### Change in volume per atom and substitution energy of indium-doped crystals: calculated values

I ran r2SCAN+SOC calculations in the unnamed code for 6 indium-doped crystals, and the table gives their change in volume per atom and substitution energy.

```
crystal	crystal structure	defect	change in volume (%)	substitution energy (eV)
TaAl3	I4/mmm	In-doped, cell of 36 atoms	1.148	1.1
Si7C	Pmm2	In-doped, cell of 32 atoms	5.293	0.2
Ba3Al3Ga2	P6_3/mmc	In-doped, cell of 32 atoms	1.268	0.0
TaC	rock salt	In-doped, cell of 54 atoms	0.713	4.8
Cu2HgGeS4	Pmn2_1	In-doped, cell of 32 atoms	1.785	-0.4
BN	wurtzite	In-doped, cell of 72 atoms	3.814	9.8
```

There is no clear trend linking the change in volume per atom to the substitution energy in these results. In this set, In-doped Si7C has the largest change in volume per atom and In-doped TaC the smallest change in volume per atom, with values of 5.293 % and 0.713 %. I treat the defects as neutral and give their energies for atoms exchanged with the pure elements.